PBE calculations in Quantum ESPRESSO 7.5 supply the band gap and mean nearest-neighbour distance for the 10 crystals that contain magnesium of this table.

```
crystal,structure,band gap (eV),mean nearest-neighbour distance (Å)
BaNa2MgP2O8,P-3,5.0,1.809
MgCuAs,P4/nmm,0.0,2.610
MgZn3O4,P3m1,1.2,1.997
Y2MgAg2Sn,P3m1,0.0,2.908
Mg2HfSn2O8,C2/m,2.3,2.049
MgS,R3m,3.4,2.465
LiMg2In2Ni3,P-4m2,0.0,2.696
CaMgC2O6,R-3,5.1,1.488
MgGe2O5,Cmcm,2.2,1.886
LaMgTl,P-62m,0.0,3.152
```

The 5 crystals that contain oxygen have a mean band gap of 3.2 eV. The others average 0.7 eV. A larger band gap mostly goes with a smaller mean nearest-neighbour distance. Compared with MgZn3O4, MgS has the larger band gap (3.4 eV against 1.2 eV) and still the larger mean nearest-neighbour distance (2.465 Å against 1.997 Å).

Calculations of this kind do not show whether all of these crystals can be made, and some exist only on paper.